The table lists the calculated lattice parameter c, volume per atom and density of 18 crystals of space group P-31m, obtained with LDA in SIESTA 5.4.2.

```
crystal	c (Å)	volume per atom (Å³)	density (g/cm³)
Cr2N	4.3366	9.19	7.1
W2C	4.7120	12.18	17.3
GeSb2O6	4.7320	12.97	5.9
CdAs2O6	4.7738	10.99	6.0
Ta2N	4.8860	12.83	16.2
HgAs2O6	4.9051	11.43	7.2
SrRu2O6	4.9187	12.97	5.5
Nb2N	4.9322	13.04	8.5
PbSb2O6	5.2600	14.61	6.9
SrSb2O6	5.2668	14.41	5.5
SrAs2O6	5.3525	12.42	5.0
W2Si	5.4039	17.11	12.8
PbAs2O6	5.4184	12.73	6.6
BaSb2O6	5.6497	15.64	5.6
GeSn2Se6	5.8399	24.13	6.0
ZrHf2Se6	5.9436	23.23	7.3
Zr2HfSe6	5.9936	23.87	6.5
W2Ge	6.1183	17.97	13.6
```

In general, the lattice parameter c is larger for crystals whose volume per atom is larger. Compared with PbAs2O6, Nb2N has the larger volume per atom (13.04 Å³ against 12.73 Å³), yet its lattice parameter c is smaller, at 4.9322 Å against 5.4184 Å.